The table lists the volume per atom, elastic constant C44 and transverse speed of sound of 8 crystals that contain barium, calculated with SevenNet-0 in SevenNet.

| crystal | structure | volume per atom (Å³) | C44 (GPa) | transverse speed of sound (km/s) |
|---|---|---|---|---|
| BaAuSi2Ge | I4mm | 22.008 | 14.8 | 1.35 |
| KBa4Sb3O | I4/mcm | 37.310 | 11.1 | 1.39 |
| BaCo2AsP | I4mm | 19.074 | 31.0 | 2.10 |
| Ba2CoNiO5 | P4/mmm | 14.222 | 48.0 | 2.48 |
| BaAlGaH2O3 | P-62c | 13.367 | 46.4 | 2.68 |
| Ba2ZrRuO6 | P4/mmm | 14.484 | 68.2 | 3.36 |
| BaNaTa2O6 | P4/mmm | 13.423 | 68.8 | 3.38 |
| BaSrNb2O6 | Fm-3m | 14.014 | 57.5 | 3.47 |

With 37.310 Å³, KBa4Sb3O has the largest volume per atom of all, while the volume per atom of BaAlGaH2O3, 13.367 Å³, is the smallest in the table. A higher transverse speed of sound is, for the most part, accompanied by a smaller volume per atom. Compare BaSrNb2O6 and BaAlGaH2O3: the first has the higher transverse speed of sound, 3.47 km/s against 2.68 km/s, but its volume per atom is larger, 14.014 Å³ against 13.367 Å³. These calculations leave open whether all the crystals can be made, and a number of them exist only on paper.